For 14 crystals of three elements, the table gives the mean nearest-neighbour distance and effective hole mass as calculated in CP2K 2026.2 at the PBE level.

```
crystal,mean nearest-neighbour distance (Å),hole mass (mₑ)
ZrTiO4 (I-4m2),2.00,2.941
Nb2PbO6 (R3),1.98,2.089
Sc3AlN4 (P-43m),2.01,1.997
ScSbO4 (Cmmm),2.04,1.731
HfSi3O8 (C2/m),1.82,1.575
ScNbO4 (P-4m2),2.02,1.372
CaHfO3 (cubic perovskite),2.21,1.230
SrTiO3 (P4mm),2.08,1.185
Si4SnC5 (R3m),1.91,0.623
CsAu3O2 (P-3m1),2.36,0.621
Bi2SeO2 (I4/mmm),2.56,0.471
AlInP2 (P3m1),2.43,0.281
MgZn3Se4 (I-42m),2.51,0.271
AlGa4P5 (I-4m2),2.39,0.223
```

There is a tendency for the effective hole mass to be smaller when the mean nearest-neighbour distance is larger. The tendency does not hold for ScSbO4 and Si4SnC5. Although ScSbO4 has a larger mean nearest-neighbour distance (2.04 Å against 1.91 Å), its effective hole mass of 1.731 mₑ is larger than the 0.623 mₑ of Si4SnC5. ZrTiO4 is another exception: it has the larger mean nearest-neighbour distance (2.00 Å against 1.82 Å for HfSi3O8), yet its effective hole mass is larger (2.941 mₑ against 1.575 mₑ). ZrTiO4 and ScNbO4 share almost the same mean nearest-neighbour distance (2.00 Å and 2.02 Å). The effective hole mass still differs clearly, 2.941 mₑ for ZrTiO4 against 1.372 mₑ for ScNbO4.